# Calculated maximum atomic spin moment, degree of spin polarisation near the Fermi level and Fermi velocity for crystals that contain sulfur

For 7 crystals that contain sulfur, maximum atomic spin moment, degree of spin polarisation near the Fermi level and Fermi velocity were calculated with PBEsol in the unnamed code and are given in the table.

```json
[
  {"crystal": "MnFeSeS (R3m)", "max. spin moment of an atom (μB)": 3.3, "degree of spin polarisation (%)": 46.7, "mean Fermi velocity (×10⁵ m/s)": 3.07},
  {"crystal": "GdS (rock salt)", "max. spin moment of an atom (μB)": 6.8, "degree of spin polarisation (%)": 51.1, "mean Fermi velocity (×10⁵ m/s)": 4.61},
  {"crystal": "MnS (rock salt)", "max. spin moment of an atom (μB)": 3.7, "degree of spin polarisation (%)": 21.0, "mean Fermi velocity (×10⁵ m/s)": 5.77},
  {"crystal": "Mn2SeS (R-3m)", "max. spin moment of an atom (μB)": 3.7, "degree of spin polarisation (%)": 20.2, "mean Fermi velocity (×10⁵ m/s)": 4.45},
  {"crystal": "CoNiS2 (R-3m)", "max. spin moment of an atom (μB)": 0.5, "degree of spin polarisation (%)": 38.6, "mean Fermi velocity (×10⁵ m/s)": 2.18},
  {"crystal": "LiMnSO (P3m1)", "max. spin moment of an atom (μB)": 1.9, "degree of spin polarisation (%)": 39.0, "mean Fermi velocity (×10⁵ m/s)": 2.63},
  {"crystal": "CrS (NiAs type)", "max. spin moment of an atom (μB)": 2.2, "degree of spin polarisation (%)": 0.1, "mean Fermi velocity (×10⁵ m/s)": 3.14}
]
```

A tendency showed between maximum atomic spin moment and Fermi velocity: the two mostly rose together. Against this tendency, MnFeSeS had a larger maximum atomic spin moment than CrS (3.3 μB and 2.2 μB) but a lower Fermi velocity (3.07 ×10⁵ m/s and 3.14 ×10⁵ m/s). At the top of the range in Fermi velocity stood MnS with 5.77 ×10⁵ m/s, and at the bottom CoNiS2 with 2.18 ×10⁵ m/s.